The following table holds the band gap, electron affinity and ionisation energy of 16 films that contain aluminium. Each value was obtained from a PBE calculation in GPAW. The calculations start from structures relaxed with another method, PBEsol.

| crystal | crystal structure | film | band gap (eV) | electron affinity (eV) | ionisation energy (eV) |
|---|---|---|---|---|---|
| Al2O3(0001) | R-3c | 4.3 Å | 3.4 | 2.127 | 5.51 |
| AlHO2(001) | Pa-3 | 7.1 Å | 4.1 | 2.773 | 6.87 |
| AlN(10-10) | wurtzite | 10.8 Å | 2.7 | 2.952 | 5.65 |
| Al2SbAs(11-20) | P3m1 | 8.4 Å | 1.4 | 3.635 | 4.99 |
| Al4GaAs5(100) | Imm2 | 4.0 Å | 1.9 | 3.662 | 5.54 |
| Al2GaAs2P(11-20) | P3m1 | 4.0 Å | 1.9 | 3.707 | 5.59 |
| Al3Sb2As(11-20) | P3m1 | 8.5 Å | 0.8 | 4.011 | 4.82 |
| AlGa3Sb4(010) | Cm | 10.8 Å | 0.5 | 4.059 | 4.57 |
| Al2GaSb3(11-20) | – | 9 Å, Sb at the surface | 0.7 | 4.080 | 4.75 |
| Al3GaO6(11-20) | R-3 | 9.7 Å | 3.2 | 4.193 | 7.38 |
| AlGaInAs3(110) | C222_1 | 16.5 Å | 0.4 | 4.205 | 4.60 |
| Al2PN(11-20) | R3m | 8.6 Å | 0.7 | 4.287 | 4.97 |
| AlGa5P6(010) | Cm | 17.3 Å | 1.1 | 4.340 | 5.40 |
| AlIn2Sb2As(010) | Imm2 | 6.6 Å | 0.3 | 4.352 | 4.60 |
| AlAs(110) | zinc blende | 10.0 Å | 0.8 | 4.434 | 5.20 |
| Al2InP3(11-20) | P3m1 | 5.9 Å | 0.5 | 4.864 | 5.41 |

The band gap ranges from 0.3 eV for AlIn2Sb2As(010) to 4.1 eV for AlHO2(001). As a rule, a larger band gap goes with a higher ionisation energy, though the rule need not hold for every pair. Al3Sb2As(11-20) and Al2InP3(11-20) form an exception. The band gap of Al3Sb2As(11-20) (0.8 eV) is larger than that of Al2InP3(11-20) (0.5 eV). Even so, the ionisation energy of Al3Sb2As(11-20) (4.82 eV) is lower than that of Al2InP3(11-20) (5.41 eV). The 3 crystals that contain oxygen have a mean band gap of 3.6 eV. The others average 1.1 eV.